## Crystals that contain iron compared by net spin moments per atom

We calculated the net spin moments per atom of 9 crystals that contain iron with PBEsol, using GPAW 26.7.0 with local orbitals, and list them in the table. The column with the mean atomic mass comes from the formula of each crystal, not from the calculations.

```
crystal             mean atomic mass (u)  net moment per atom (μB)
MnAlFe2 (Heusler)                  48.40                     0.000
LiFeAs (P4/nmm)                    45.90                     0.093
FeCu6GeS8 (F-43m)                  47.89                     0.166
LiFeSe2 (I4_1/amd)                 55.18                     0.656
Fe3Cu3Sb2 (P-4m2)                  75.21                     0.832
Fe4SbAs (P4mm)                     70.01                     1.142
Fe8PbSbAs2 (I4mm)                  77.13                     1.391
MnFe (CsCl type)                   55.39                     1.512
FeCo3 (Cu3Au type)                 58.16                     1.729
```

Among these crystals, MnAlFe2 has the smallest net spin moment per atom, 0.000 μB, and FeCo3 the largest, 1.729 μB. Crystals with a higher mean atomic mass tend to have a larger net spin moment per atom as well. Fe3Cu3Sb2 and MnFe provide a counterexample. The mean atomic mass of Fe3Cu3Sb2 is higher (75.21 u against 55.39 u), but the net spin moment per atom of Fe3Cu3Sb2 is smaller (0.832 μB against 1.512 μB).